# Table of density of states at the Fermi level and volume per atom, crystals of two elements

For 11 crystals of two elements, density of states at the Fermi level and volume per atom were computed. The method was LDA, and the program was the unnamed code. The table shows the results. The mean atomic mass is not a calculated result. It follows from the formula.

```
crystal    structure  mean atomic mass (u)  DOS at the Fermi level (states/eV per atom)  volume per atom (Å³)
GeSn     zinc blende                    96                                         0.04                27.784
GeSn        wurtzite                    96                                         0.03                27.721
Al7Pb           R-3m                    50                                         0.38                18.160
Al7In           R-3m                    38                                         0.40                17.085
Al7Ga           R-3m                    32                                         0.43                16.150
ZnAl7           R-3m                    32                                         0.38                15.527
VC         NiAs type                    31                                         0.77                 8.938
VC           WC type                    31                                         1.09                 8.808
VB         rock salt                    31                                         0.26                 9.319
MgAl7           R-3m                    27                                         0.39                16.445
Mg3Al4          C2/m                    26                                         0.39                18.105
```

Where the volume per atom is larger, the density of states at the Fermi level is mostly lower. Al7In does not follow this. Its volume per atom is larger than that of VB, 17.085 Å³ against 9.319 Å³. Yet its density of states at the Fermi level is higher: 0.40 states/eV per atom against 0.26 states/eV per atom. MgAl7 and ZnAl7 likewise do not follow the tendency. For MgAl7, the volume per atom is 16.445 Å³. For ZnAl7, it is 15.527 Å³. The density of states at the Fermi level is 0.39 states/eV per atom for MgAl7 and 0.38 states/eV per atom for ZnAl7. So MgAl7 has the larger volume per atom, but its density of states at the Fermi level is higher. The density of states at the Fermi level is highest for VC (WC type) (1.09 states/eV per atom) and lowest for GeSn (wurtzite) (0.03 states/eV per atom). Compared with measurement, LDA usually underestimates volumes slightly. Densities are overestimated slightly as a result.